Films with (010) faces: electron affinity, band gap and ionisation energy

None of the values in this table are measured. The electron affinity, band gap and ionisation energy of these 9 films with (010) faces come from PBEsol+D3(BJ) calculations carried out in GPAW 26.7.0. Keep in mind that the structures were not relaxed with the same method: the relaxation was done with PBEsol.

<table>
<tr><th>crystal</th><th>crystal structure</th><th>film</th><th>electron affinity (eV)</th><th>band gap (eV)</th><th>ionisation energy (eV)</th></tr>
<tr><td>Li5BrCl4(010)</td><td>Immm</td><td>5.1 Å</td><td>0.74</td><td>5.4</td><td>6.1</td></tr>
<tr><td>Ca2HF3(010)</td><td>–</td><td>7 Å, H at the surface</td><td>1.05</td><td>4.7</td><td>5.7</td></tr>
<tr><td>CaF2(010)</td><td>Pnma</td><td>8.9 Å</td><td>1.12</td><td>6.6</td><td>7.7</td></tr>
<tr><td>Ca2ClF3(010)</td><td>–</td><td>7 Å, Cl at the surface</td><td>2.02</td><td>6.0</td><td>8.0</td></tr>
<tr><td>Zn3HgS4(010)</td><td>Cm</td><td>5.8 Å</td><td>3.94</td><td>2.2</td><td>6.1</td></tr>
<tr><td>Si2GeC(010)</td><td>Cm</td><td>3.4 Å</td><td>4.04</td><td>0.8</td><td>4.8</td></tr>
<tr><td>GeTe2O6(010)</td><td>P2_1/c</td><td>10.3 Å</td><td>4.22</td><td>2.4</td><td>6.6</td></tr>
<tr><td>Al2GaAsP2(010)</td><td>Imm2</td><td>17.6 Å</td><td>4.46</td><td>0.9</td><td>5.3</td></tr>
<tr><td>SiO2(010)</td><td>Cc</td><td>13.1 Å</td><td>4.46</td><td>1.7</td><td>6.2</td></tr>
</table>

If we sort the table by ionisation energy, Ca2ClF3(010) comes out on top with 8.0 eV and Si2GeC(010) at the bottom with 4.8 eV. As a rule, the crystals with a higher ionisation energy also have a larger band gap, though the rule is not strict.

The tendency does not hold everywhere. Take SiO2(010) and Ca2HF3(010): SiO2(010) has the higher ionisation energy, 6.2 eV against 5.7 eV, but its band gap of 1.7 eV is smaller than the 4.7 eV of Ca2HF3(010). Another pair that goes against the trend is GeTe2O6(010) and Li5BrCl4(010). The ionisation energy of GeTe2O6(010) is higher, 6.6 eV versus 6.1 eV, but its band gap of 2.4 eV is smaller than the 5.4 eV of Li5BrCl4(010). The mean ionisation energy is 7.1 eV for the 3 crystals that contain calcium and 5.8 eV for all the others. With 6.1 eV and 6.2 eV, Li5BrCl4(010) and SiO2(010) are almost equal in ionisation energy, yet the band gap is 5.4 eV for Li5BrCl4(010) and 1.7 eV for SiO2(010).